Calculated Fermi velocity, volume per atom and density for crystals of space group R3m

The following table collects the Fermi velocity, volume per atom and density for 12 crystals of space group R3m. Every entry comes from a calculation with r2SCAN+D3(BJ) in the unnamed code.

```
crystal,mean Fermi velocity (×10⁵ m/s),volume per atom (Å³),density (g/cm³)
TiTe2,2.04,27.561,6.1
SnTeS,6.04,26.682,5.8
YZrCl2,1.14,24.972,4.2
NbTeS,2.05,23.239,6.0
TaTeS,2.45,23.168,8.1
TaSe2,2.74,22.076,8.5
TiSe2,1.37,22.017,5.2
HfTiGe,2.46,19.452,8.5
NbS2,2.18,19.440,4.5
TaS2,2.69,19.419,7.0
HfTiC,3.31,14.505,9.1
NbO2,2.34,12.263,5.6
```

Now compare density with Fermi velocity. On the whole, the crystals with a higher density are also the ones whose Fermi velocity is higher. A departure from this is found for TaTeS and SnTeS. Although the density of TaTeS is higher (8.1 g/cm³ versus 5.8 g/cm³), its Fermi velocity is lower (2.45 ×10⁵ m/s versus 6.04 ×10⁵ m/s). The mean density is 7.9 g/cm³ for the 3 crystals that contain tantalum and 6.1 g/cm³ for those that do not.